**Ionisation energy, band gap and electron affinity of sheets that contain tellurium**

The following table holds 11 sheets that contain tellurium. For each of them the ionisation energy, band gap and electron affinity were calculated with optB86b-vdW, and the program used was VASP 6.6.1. We did not relax the structures with the same method: that step had already been done with PBE+D3(BJ).

| crystal | form | ionisation energy (eV) | band gap (eV) | electron affinity (eV) |
|---|---|---|---|---|
| MoTeS | 2 layers | 6.1 | 0.916 | 5.14 |
| Bi4Te2Se3S | 2 layers | 5.4 | 0.401 | 5.00 |
| BiSbTeSe2 | 3 layers | 5.4 | 0.473 | 4.95 |
| BiSbTe2Se | 2 layers | 5.0 | 0.405 | 4.63 |
| Bi2Te3 | 2 layers | 5.1 | 0.544 | 4.58 |
| BiAsTe2Se | single layer | 5.3 | 0.740 | 4.55 |
| BiSbTe3 | 2 layers | 5.0 | 0.448 | 4.50 |
| GaTe | 4 layers | 4.8 | 0.326 | 4.43 |
| Sb2Te3 | 2 layers | 4.8 | 0.533 | 4.22 |
| InTe | turned 180°, Te over Te | 5.3 | 1.166 | 4.18 |
| W2TeSe3 | 2 layers | 4.6 | 1.001 | 3.62 |

In most of the table, the ionisation energy grows with the electron affinity, so that a larger electron affinity tends to come with a higher ionisation energy. BiSbTe2Se and InTe go against the tendency. Although the electron affinity of BiSbTe2Se is larger (4.63 eV versus 4.18 eV), its ionisation energy is lower than that of InTe (5.0 eV versus 5.3 eV).